Calculated values of density, volume per atom and band gap, crystals that contain sodium

This table collects calculated density, volume per atom and band gap for 10 crystals that contain sodium. The calculations used LDA and were carried out in SIESTA. Unlike the other columns, the mean atomic mass follows from the formula alone. Compared with measurement, band gaps from LDA are usually too small.

| crystal | structure | density (g/cm³) | volume per atom (Å³) | band gap (eV) | mean atomic mass (u) |
|---|---|---|---|---|---|
| NaLiS | P4/nmm | 2.07 | 16.60 | 3.23 | 20.7 |
| Na7LiSe4 | P-43m | 2.81 | 23.83 | 2.22 | 40.3 |
| NaMgF3 | cubic perovskite | 3.04 | 11.40 | 6.00 | 20.9 |
| Na5LiSe6 | P-62m | 3.53 | 23.37 | 0.00 | 49.6 |
| NaLi2Te3 | P-62m | 4.41 | 26.33 | 0.00 | 69.9 |
| NaLiGa2Te4 | I-4 | 4.55 | 30.98 | 1.60 | 85.0 |
| NaBiS2 | P4/mmm | 5.52 | 22.25 | 0.00 | 74.0 |
| NaAg2BiTe4 | I-42m | 5.74 | 34.65 | 0.00 | 119.8 |
| NaBiSe2 | P4/mmm | 6.45 | 25.11 | 0.00 | 97.5 |
| NaBiTe2 | P4/mmm | 6.66 | 30.37 | 0.00 | 121.8 |

In general, a higher mean atomic mass goes with a larger volume per atom in this table. The tendency does not hold for NaBiS2 and Na7LiSe4. Although NaBiS2 has a higher mean atomic mass (74.0 u against 40.3 u), its volume per atom is smaller (22.25 Å³ against 23.83 Å³). The largest and smallest values of volume per atom are found for NaAg2BiTe4 (34.65 Å³) and NaMgF3 (11.40 Å³) respectively.